# Point defects in crystals that contain indium: distance to the site's neighbours, substitution energy and change in volume per atom

Below are the distance to the site's neighbours, substitution energy and change in volume per atom of 7 point defects in crystals that contain indium. Each value was computed with PBE in VASP.

```
crystal	crystal structure	defect	mean distance to neighbours (Å)	substitution energy (eV)	change in volume (%)
InPbTe2	R-3m	Zn-doped, cell of 28 atoms	2.975	0.280	-1.8
GaIn2Sb2As	P3m1	Zn-doped, cell of 24 atoms	2.592	0.337	-2.3
InAgO2	P6_3/mmc	Ge-doped, cell of 32 atoms	2.004	0.395	-1.7
InCuO2	R-3m	Sn-doped, cell of 28 atoms	2.147	0.464	0.9
In4AsN3	P-43m	Sn-doped, cell of 32 atoms	2.871	0.478	4.7
GaIn2As2P	P3m1	Ge-doped, cell of 24 atoms	2.549	1.001	1.0
Sc5InN6	Cmmm	Ge-doped, cell of 24 atoms	2.503	5.846	6.8
```

Ge-doped Sc5InN6 has the highest substitution energy in the table (5.846 eV). The lowest substitution energy is found for Zn-doped InPbTe2 (0.280 eV). With some exceptions, the crystals with higher substitution energies are also those with larger changes in volume per atom. Compare Zn-doped GaIn2Sb2As (substitution energy 0.337 eV, change in volume per atom −2.3 %) with Zn-doped InPbTe2 (substitution energy 0.280 eV, change in volume per atom −1.8 %). The substitution energy is higher for Zn-doped GaIn2Sb2As, but the change in volume per atom is smaller, contrary to the tendency. Here the defects are neutral. In computing their energies, atoms are taken from or returned to the pure elements.